We report the minimum optical phonon frequency and mean nearest-neighbour distance of 7 crystals of space group P6/mmm. Each value was calculated with PBEsol, as implemented in VASP.

```
crystal,min. optical phonon at Γ (cm⁻¹),mean nearest-neighbour distance (Å)
Sc2O3,144,2.112
Y2O3,135,2.275
LaSi2,92,2.647
La2O3,74,2.439
ThGa2,38,2.695
ZrCo6Si6,-93,2.351
IrPb,-113,2.798
```

- The minimum optical phonon frequency spans from −113 cm⁻¹ for IrPb to 144 cm⁻¹ for Sc2O3.
- Crystals with a higher minimum optical phonon frequency tend to have a smaller mean nearest-neighbour distance.
- Compared with ZrCo6Si6, LaSi2 has a higher minimum optical phonon frequency (92 cm⁻¹ against −93 cm⁻¹) but a larger mean nearest-neighbour distance (2.647 Å against 2.351 Å), contrary to the trend.
- The mean minimum optical phonon frequency is 118 cm⁻¹ among the 3 crystals that contain oxygen and −19 cm⁻¹ among the rest.

Negative entries in the table denote imaginary phonon frequencies, which indicate that the structure is not stable in this form.